For 6 crystals that contain selenium, the mean nearest-neighbour distance, net spin moment per atom and density below were calculated with PBEsol using CP2K 2026.2. The formula, not the calculation, gives the mean atomic mass.

```json
[
  {"crystal": "Mn2SeS (P3m1)", "mean nearest-neighbour distance (Å)": 2.438, "net moment per atom (μB)": 2.49, "mean atomic mass (u)": 55.23, "density (g/cm³)": 3.9},
  {"crystal": "MnHgSe2 (P3m1)", "mean nearest-neighbour distance (Å)": 2.558, "net moment per atom (μB)": 1.25, "mean atomic mass (u)": 103.37, "density (g/cm³)": 6.3},
  {"crystal": "FeSe (NiAs type)", "mean nearest-neighbour distance (Å)": 2.495, "net moment per atom (μB)": 1.21, "mean atomic mass (u)": 67.41, "density (g/cm³)": 7.2},
  {"crystal": "MnCu2SnSe4 (Pmm2)", "mean nearest-neighbour distance (Å)": 2.445, "net moment per atom (μB)": 0.55, "mean atomic mass (u)": 77.08, "density (g/cm³)": 5.4},
  {"crystal": "MnCu2SnSe4 (Amm2)", "mean nearest-neighbour distance (Å)": 2.445, "net moment per atom (μB)": 0.55, "mean atomic mass (u)": 77.08, "density (g/cm³)": 5.4},
  {"crystal": "HfVSe4 (Pc)", "mean nearest-neighbour distance (Å)": 2.469, "net moment per atom (μB)": 0.17, "mean atomic mass (u)": 90.89, "density (g/cm³)": 6.9}
]
```

The density ranges from 3.9 g/cm³ for Mn2SeS to 7.2 g/cm³ for FeSe. A higher density tends to go with a larger mean nearest-neighbour distance. FeSe is an exception: its density is higher than that of MnHgSe2 (7.2 g/cm³ against 6.3 g/cm³), yet its mean nearest-neighbour distance is smaller (2.495 Å against 2.558 Å).